Set: 10 crystals of space group C2/c. Quantities: minimum direct gaps. Source: PBEsol calculations in GPAW 26.7.0. The column of mean atomic mass needs no calculation. The formula fixes it.

```
crystal    minimum direct gap (eV)  mean atomic mass (u)
CaPb2O5                       0.50                    67
CaSn2O5                       1.64                    45
CsLuC2O6                      4.62                    43
Sr2ScNbO6                     3.04                    41
SnSiO4                        2.61                    35
CaGe2O5                       2.72                    33
ZnCdSi2O6                     2.66                    33
TiGe2O6                       3.19                    32
TiO2                          3.60                    27
CaSi2O5                       5.15                    22
```

In most cases, where the mean atomic mass is higher, the minimum direct gap is smaller. Not all pairs follow the trend. CsLuC2O6 has a higher mean atomic mass than CaGe2O5 (43 u vs. 33 u). Its minimum direct gap is larger, though: 4.62 eV vs. 2.72 eV. The minimum direct gap spans from 0.50 eV for CaPb2O5 to 5.15 eV for CaSi2O5.